# Comparison of volume per atom and longitudinal speed of sound across crystals of the Cu3Au type

For 10 crystals of the Cu3Au type, the volume per atom and longitudinal speed of sound were calculated with PBEsol in GPAW 26.7.0. The results follow.

| crystal | volume per atom (Å³) | longitudinal speed of sound (km/s) |
|---|---|---|
| FePd3 | 14.07 | 5.264 |
| CaTl3 | 26.81 | 2.472 |
| FeNi3 | 10.67 | 6.410 |
| ZnPt3 | 14.54 | 4.354 |
| InPt3 | 15.91 | 4.225 |
| Li3Cu | 15.00 | 4.357 |
| FePt3 | 14.41 | 4.570 |
| TaRh3 | 14.32 | 6.016 |
| LuPd3 | 16.27 | 4.423 |
| CuPt3 | 14.23 | 4.381 |

Crystals with a larger volume per atom tend to have a lower longitudinal speed of sound. Compare LuPd3 and ZnPt3. The volume per atom is larger for LuPd3 (16.27 Å³) than for ZnPt3 (14.54 Å³), while the longitudinal speed of sound is higher for LuPd3 (4.423 km/s) than for ZnPt3 (4.354 km/s).